**Computed volume per atom and minimum optical phonon frequency across crystals of space group R-3m that contain carbon**

So far, 11 crystals of space group R-3m that contain carbon have been calculated with PET-OMAD-S in UPET 0.3.1, and their volume per atom and minimum optical phonon frequency are listed in the table.

```
crystal   volume per atom (Å³)  min. optical phonon at Γ (cm⁻¹)
TiB12C2                  7.643                          -161.55
Nb2V2WC5                 9.965                            72.84
ZrVC2                   10.590                           187.22
HfTa4C5                 11.160                            77.90
V2SiC                   11.197                           159.15
ZrNbC2                  11.773                           169.34
Hf4TaC5                 11.936                            82.95
AlW2C                   13.052                            87.57
Ta2CS                   13.439                           141.59
Si3C                    15.233                           -84.31
SnC                     16.375                            36.30
```

For volume per atom, the range runs from 7.643 Å³ for TiB12C2 up to 16.375 Å³ for SnC. No clear connection between minimum optical phonon frequency and volume per atom appears in these results.

Negative values in the phonon frequency table are imaginary frequencies written with a minus sign. A structure with such a frequency is not stable in this form.